# Crystals that contain gold: elastic constant C11, mean nearest-neighbour distance, formation energy and transverse speed of sound

Each row gives elastic constant C11, mean nearest-neighbour distance, formation energy and transverse speed of sound for one of 18 crystals that contain gold. The numbers were calculated with PET-OMat-S, using UPET 0.3.1. Calculations of this kind do not show whether all of these crystals can be made. Some of them exist only on paper.

```
crystal,structure,C11 (GPa),mean nearest-neighbour distance (Å),formation energy (eV/atom),transverse speed of sound (km/s)
AgAuI2,R3m,43.2,2.8377,-0.21,0.975
AuSnBi,P3m1,55.8,2.8367,-0.06,0.831
Zn2AlAuTe4,I-42m,61.6,2.6772,-0.39,1.806
LiAu2H6,P321,78.1,1.8409,0.10,1.791
YMgAuPb,F-43m,90.1,3.1324,-0.55,1.360
In8Co2AgAu,P422,92.2,2.8403,0.01,1.317
AlGaAu,half-Heusler,93.4,2.6468,-0.33,1.274
In4NiAu,P4/mmm,95.0,2.7439,-0.19,1.740
NiAuS2,R-3m,100.8,2.3027,-0.24,1.894
K2FeAuH6,P4/mmm,104.8,1.9244,-0.05,2.374
Zn2AuPdGe2,R3m,105.1,2.5916,-0.19,1.044
Zn2AuPtGe2,R3m,114.9,2.5928,-0.25,1.104
FeAu3,Cu3Au type,138.1,2.8771,0.16,0.868
Al2NiAu,P3m1,148.3,2.5557,-0.17,1.957
Mn2NiAu,P4/mmm,182.4,2.5991,-0.03,2.112
InAuPd2,P4/mmm,184.3,2.8635,-0.44,1.938
AuPt3,Cu3Au type,231.9,2.8362,0.05,1.383
AlNi6Au,P4/mmm,234.3,2.5172,-0.17,2.648
```

The table shows no clear link between formation energy and elastic constant C11. Of all entries, FeAu3 has the highest formation energy, 0.16 eV/atom. YMgAuPb has the lowest one, -0.55 eV/atom.